## Density of states near the Fermi level and change in volume per atom of point defects in crystals that contain aluminium

Each row gives the calculated density of states near the Fermi level and change in volume per atom of one of 10 point defects in crystals that contain aluminium (PBEsol, VASP).

```
crystal,crystal structure,defect,DOS within 0.4 eV of the Fermi level (states/eV per atom),change in volume (%)
Ti4AlSi3,Pm,8.33% Ga,0.533,0.636
AlCuIr,Pmmm,"Ni-doped, cell of 24 atoms",0.464,-0.387
AlNiCu2,P2/m,"6.25% Au, +3.6% biaxial strain in the (010) plane",0.451,0.881
LiAl2AgPd4,R-3m,"Ni-doped, cell of 32 atoms",0.421,-1.502
Al4CuRu,P4/mmm,12.5% Zn,0.356,-0.458
Al3Cu5,C2/m,"Mn-doped, cell of 24 atoms",0.344,0.697
AlAg,P3m1,"Au-doped, cell of 32 atoms",0.324,0.027
Al3CuPt,P3m1,"Ni-doped, cell of 30 atoms",0.202,-0.707
AlB2,P6/mmm,"Fe-doped, cell of 24 atoms",0.182,-2.549
Zr2Al4C5,R-3m,25% In,0.159,5.425
```

These data show no clear trend of density of states near the Fermi level with change in volume per atom.